For 6 crystals that contain tellurium, the table reports band gaps as obtained from calculations with HSE06. These calculations were carried out in VASP. Before these calculations, all structures had been relaxed with r2SCAN. Unlike the other columns, the mean atomic mass comes from the formula alone.

```
crystal             band gap (eV)  mean atomic mass (u)
ZnCd5Te4Se2 (P3m1)            1.1                107.98
Pb2TeO5 (C2/m)                2.7                 77.75
Bi2TeO6 (Cmce)                2.8                 71.28
Sr2CuTeO6 (I4/m)              3.0                 46.24
AlAgSiTeSe3 (P1)              2.7                 75.35
Zn4Te3Se (I-42m)              2.1                 90.41
```

Crystals with a larger band gap tend to have a lower mean atomic mass. Sr2CuTeO6 shows the largest band gap in the table, with 3.0 eV. ZnCd5Te4Se2 lies at the other end, with 1.1 eV. Crystals that contain selenium number 3 in this table. Their mean band gap is 2.0 eV, compared with 2.8 eV for the others. Such results say nothing about whether each crystal can actually be made. Some of the crystals have so far been described only on paper.